## Crystals that contain europium: net spin moment per atom, formation energy and volume per atom

The net spin moment per atom, formation energy and volume per atom below are computed values. We got them with PBEsol in VASP, for 17 crystals that contain europium. The mean atomic mass is here for reference. It's fixed by the formula, not computed.

| crystal | net moment per atom (μB) | formation energy (eV/atom) | volume per atom (Å³) | mean atomic mass (u) |
|---|---|---|---|---|
| EuAl3Ga (I-4m2) | 1.380 | -0.328 | 20.29 | 60.53 |
| EuZrCl2O2 (P4mm) | 1.141 | -2.820 | 16.70 | 57.68 |
| Eu2Al3In (R-3m) | 2.325 | -0.450 | 22.16 | 83.28 |
| SrEuTl4 (P-6m2) | 1.172 | -0.395 | 29.54 | 176.18 |
| EuGe2 (CdI2 type) | 2.302 | -0.622 | 22.34 | 99.07 |
| EuVSe4 (I4_1/amd) | 1.019 | -0.884 | 28.04 | 86.46 |
| EuRu4Sb12 (Im-3) | 0.380 | -0.336 | 23.42 | 118.67 |
| SrEuAgAuAs2 (P3m1) | 1.165 | -0.875 | 23.27 | 115.71 |
| EuHfSO2 (P4/mmm) | 1.399 | -2.793 | 16.75 | 78.90 |
| EuSiSb2 (P3m1) | 1.949 | -0.003 | 30.96 | 105.89 |
| EuSnSO2 (P4/mmm) | 1.363 | -1.700 | 16.88 | 66.95 |
| EuH2 (rutile) | 2.333 | -0.419 | 16.09 | 51.33 |
| Eu2TeSe (P4/mmm) | 3.480 | -1.851 | 29.60 | 127.62 |
| YbEuMg4Bi4 (C2/m) | 0.699 | -0.589 | 29.45 | 125.82 |
| EuCd2As2 (P-3m1) | 1.395 | -0.630 | 23.99 | 105.32 |
| EuNiGe3 (I4mm) | 1.339 | -0.620 | 17.86 | 85.71 |
| EuZnCdPd (F-43m) | 1.727 | -0.367 | 19.91 | 109.04 |

- For the volume per atom, the two ends are EuSiSb2 at 30.96 Å³ and EuH2 at 16.09 Å³.
- Now compare the mean atomic mass with the volume per atom. A higher mean atomic mass mostly comes with a larger volume per atom.
- Here's an exception. The mean atomic mass of EuZnCdPd, 109.04 u, is higher than the 86.46 u of EuVSe4. Even so, the volume per atom of EuZnCdPd is smaller: 19.91 Å³, where EuVSe4 has 28.04 Å³.
- Same thing with EuRu4Sb12 and EuSiSb2. Look at mean atomic mass first. EuRu4Sb12 is at 118.67 u and EuSiSb2 is at 105.89 u, so EuRu4Sb12 has the higher mean atomic mass. Now volume per atom. EuRu4Sb12 is at 23.42 Å³ and EuSiSb2 is at 30.96 Å³. So the volume per atom of EuRu4Sb12 is smaller.
- Here's a pair worth a look. Mean atomic mass: 86.46 u for EuVSe4, 85.71 u for EuNiGe3. Close. Volume per atom: 28.04 Å³ and 17.86 Å³. Not close.
- There are 3 crystals here that contain oxygen. On average their volume per atom is 16.78 Å³, against 24.07 Å³ for the remaining ones.